For this part of the report we calculated the Fermi velocity, degree of spin polarisation near the Fermi level and density of states near the Fermi level of 13 crystals that contain nickel using vdW-DF-cx in SIESTA 5.4.2, and the results are collected in the table. All crystal structures come from an earlier relaxation with PBEsol. Unlike the other columns, the mean atomic mass is taken from the formula and not from the calculations.

| crystal | structure | mean atomic mass (u) | mean Fermi velocity (×10⁵ m/s) | degree of spin polarisation (%) | DOS within 0.2 eV of the Fermi level (states/eV per atom) |
|---|---|---|---|---|---|
| Ni3Pt | Cu3Au type | 92.79 | 2.552 | 60.7 | 1.6 |
| CoNiCuRu | F-43m | 70.56 | 1.364 | 22.4 | 1.5 |
| CoNiRu | P3m1 | 72.90 | 2.994 | 18.7 | 1.5 |
| Fe2CoNi | R-3m | 57.33 | 2.280 | 24.1 | 1.4 |
| MnFeCoNi | Pmm2 | 57.10 | 2.240 | 27.7 | 1.2 |
| Fe2NiRu | R-3m | 67.86 | 2.890 | 17.2 | 1.2 |
| NiCu | C2/m | 61.12 | 2.207 | 44.5 | 1.2 |
| NiAg | P3m1 | 83.28 | 2.449 | 66.5 | 1.2 |
| FeNi | P4/nmm | 57.27 | 2.982 | 25.4 | 1.0 |
| CoNiPt | Imm2 | 104.24 | 3.228 | 60.8 | 1.0 |
| CrFeCoNi | Pmm2 | 56.37 | 2.791 | 3.3 | 1.0 |
| HfFeCoNi | Pmm2 | 87.99 | 2.264 | 66.6 | 0.9 |
| Fe2NiPt | R-3m | 91.37 | 3.527 | 60.4 | 0.9 |

Crystals with a higher degree of spin polarisation near the Fermi level mostly also have a higher mean atomic mass. MnFeCoNi and CoNiRu depart from this pattern. The degree of spin polarisation near the Fermi level is higher for MnFeCoNi (27.7 %) than for CoNiRu (18.7 %), yet the mean atomic mass of MnFeCoNi, at 57.10 u, is lower than the 72.90 u found for CoNiRu. On average, the degree of spin polarisation near the Fermi level is 60.6 % for the 3 crystals that contain platinum and 31.6 % for the rest. Of all the crystals in the table, HfFeCoNi has the highest degree of spin polarisation near the Fermi level (66.6 %) and CrFeCoNi the lowest (3.3 %).